## Minimum direct gaps in crystals of space group P2_1/c, calculated values

Calculated data: minimum direct gaps of 7 crystals of space group P2_1/c. Method: LDA. Program: Quantum ESPRESSO 7.5. Relaxation of the structures was done earlier, with PBEsol. The column for mean atomic mass is not computed. It is taken from the chemical formula.

| crystal | minimum direct gap (eV) | mean atomic mass (u) |
|---|---|---|
| RuSbTe | 0.772 | 117 |
| Pb2P2O7 | 3.859 | 53 |
| ZrHfO4 | 3.639 | 56 |
| La2ZrPbO6 | 1.051 | 67 |
| SiGeO4 | 2.982 | 27 |
| LiBO2 | 5.457 | 12 |
| NaCO2 | 3.355 | 17 |

The largest minimum direct gap is that of LiBO2, at 5.457 eV. The smallest minimum direct gap is that of RuSbTe, at 0.772 eV. Minimum direct gap and mean atomic mass tend to move in opposite directions. Where the minimum direct gap is larger, the mean atomic mass is mostly lower. Pb2P2O7 goes against this: its minimum direct gap is larger than that of NaCO2 (3.859 eV against 3.355 eV), yet its mean atomic mass is higher (53 u against 17 u). A further case runs against the trend. ZrHfO4 has a larger minimum direct gap than SiGeO4 (3.639 eV and 2.982 eV). Even so, the mean atomic mass of ZrHfO4 is higher than that of SiGeO4 (56 u and 27 u).